The table lists the volume per atom, density and band gap of 10 crystals of space group R3m that contain tellurium, all calculated with LDA in GPAW 26.7.0.

| crystal | volume per atom (Å³) | density (g/cm³) | band gap (eV) |
|---|---|---|---|
| PtPbTeSe | 24.17 | 10.5 | 0.0 |
| CdPbTeSe | 26.54 | 8.2 | 0.0 |
| Hg2TeS | 28.81 | 8.1 | 0.0 |
| GePbTe2 | 28.46 | 7.8 | 0.4 |
| CdHgTeSe | 30.11 | 7.2 | 0.0 |
| SnTeSe | 26.22 | 6.9 | 0.0 |
| Y2Ni2SiTe | 18.68 | 6.7 | 0.4 |
| Ga2TeSe | 26.08 | 5.5 | 0.2 |
| NbAg3TeS3 | 25.53 | 5.2 | 1.4 |
| MgCdTe2 | 32.42 | 5.0 | 1.3 |

Crystals with a higher density tend to have a smaller band gap. One exception is GePbTe2, which has a higher density than SnTeSe (7.8 g/cm³ against 6.9 g/cm³) but a larger band gap (0.4 eV against 0.0 eV). Among these crystals, MgCdTe2 has the lowest density, 5.0 g/cm³, and PtPbTeSe the highest, 10.5 g/cm³.